**Band gap and mean nearest-neighbour distance across sheets that contain selenium**

For 15 sheets that contain selenium, the table gives the band gap and mean nearest-neighbour distance as vdW-DF-cx calculations in SIESTA yield them.

| crystal | form | band gap (eV) | mean nearest-neighbour distance (Å) |
|---|---|---|---|
| GaSe | parallel, Se over Ga | 1.51 | 2.4789 |
| TiSe2 | single layer | 0.00 | 2.5672 |
| HfMoSe4 | single layer | 0.00 | 2.6004 |
| InSbTe2Se | single layer | 0.34 | 2.9240 |
| Bi2TeSe2 | single layer | 1.20 | 2.9650 |
| Ge2SeS | single layer | 1.32 | 2.4987 |
| VMoSe4 | single layer | 0.00 | 2.5174 |
| PtSnSe3S | 2 layers | 0.87 | 2.5220 |
| ZrTeSe | single layer | 0.00 | 2.7594 |
| MgIn2Se4 | single layer | 0.79 | 2.6024 |
| GeTeSe | single layer | 0.00 | 2.6991 |
| ScSbTe2Se | single layer | 1.21 | 2.8636 |
| VPt2Se6 | single layer | 0.00 | 2.5390 |
| NbMoSe4 | single layer | 0.00 | 2.5724 |
| BiSbSe3 | single layer | 0.81 | 2.8834 |

The 3 crystals that contain molybdenum have a mean band gap of 0.00 eV, the others one of 0.67 eV. The mean nearest-neighbour distance varies from crystal to crystal without any evident link to the band gap.